I ran PBEsol calculations in VASP 6.6.1 for 9 crystals of space group Cm that contain phosphorus, and the table gives the resulting formation energy, effective hole mass, density and minimum direct gap.

```
crystal,formation energy (eV/atom),hole mass (mₑ),density (g/cm³),minimum direct gap (eV)
Ta2BiPS4O4,-1.4033,1.57,5.81,2.30
Al5As4P,-0.4601,0.26,3.45,1.79
Al2Ga3AsP4,-0.4492,0.26,3.70,1.75
Al7Ga2As6P3,-0.4374,0.23,3.65,1.65
AlGa2In2P5,-0.3439,0.22,4.13,1.36
AlInAsP,-0.3311,0.23,4.28,1.02
Ga8AsP7,-0.2603,0.20,4.30,0.85
Al6Sb3As2P,-0.2420,0.21,3.83,0.40
In5AsP4,-0.1997,0.08,4.95,0.34
```

Sorting the crystals by formation energy gives exactly the reverse of the order by minimum direct gap, with no exceptions. The highest formation energy in the table belongs to In5AsP4 (-0.1997 eV/atom), and the lowest to Ta2BiPS4O4 (-1.4033 eV/atom).